### Density of states near the Fermi level, Debye temperature, Poisson's ratio and shear modulus of crystals of space group I4/mmm

The table lists 16 crystals of space group I4/mmm. For each one it gives the density of states near the Fermi level, Debye temperature, Poisson's ratio and shear modulus. All values were calculated with PBEsol in the unnamed plane-wave code.

| crystal | DOS within 0.2 eV of the Fermi level (states/eV per atom) | elastic Debye temperature (K) | Poisson's ratio | shear modulus (GPa) |
|---|---|---|---|---|
| Zr2HfCN2 | 0.3 | 640.6 | 0.217 | 183.7 |
| Ta2NbC3 | 0.3 | 649.2 | 0.214 | 237.8 |
| Nb3CN2 | 0.4 | 687.9 | 0.272 | 172.6 |
| ThPd2Ge2 | 0.5 | 276.9 | 0.343 | 50.9 |
| Nb2W3 | 0.5 | 350.2 | 0.321 | 106.5 |
| ThNi2Si2 | 0.6 | 404.9 | 0.290 | 80.3 |
| Ta8Pd | 0.7 | 277.7 | 0.339 | 76.6 |
| Al2Ni5Pt | 0.9 | 465.4 | 0.299 | 97.4 |
| NbPt8 | 0.9 | 300.4 | 0.343 | 99.5 |
| Nb8Ru | 0.9 | 329.9 | 0.367 | 58.6 |
| V2Ga | 0.9 | 504.0 | 0.273 | 92.3 |
| Nb5W2 | 0.9 | 294.5 | 0.374 | 59.2 |
| MgPd2Pt5 | 1.0 | 312.9 | 0.326 | 90.1 |
| AlPd8 | 1.1 | 309.6 | 0.370 | 56.7 |
| V7Cu | 1.2 | 401.5 | 0.374 | 53.3 |
| TaV6 | 1.6 | 297.1 | 0.411 | 37.4 |

Crystals with a higher density of states near the Fermi level tend to have a higher Poisson's ratio as well. Compare V2Ga (density of states near the Fermi level 0.9 states/eV per atom, Poisson's ratio 0.273) with ThPd2Ge2 (density of states near the Fermi level 0.5 states/eV per atom, Poisson's ratio 0.343). V2Ga has the higher density of states near the Fermi level, yet the lower Poisson's ratio. Compare Al2Ni5Pt with Ta8Pd as well. The density of states near the Fermi level is 0.9 states/eV per atom for Al2Ni5Pt and 0.7 states/eV per atom for Ta8Pd. So Al2Ni5Pt has the higher density of states near the Fermi level. But the Poisson's ratio of Al2Ni5Pt (0.299) is lower than that of Ta8Pd (0.339). This is a further exception. Split the table into two groups. The 3 crystals that contain carbon have a mean density of states near the Fermi level of 0.3 states/eV per atom. The rest have a mean of 0.9 states/eV per atom.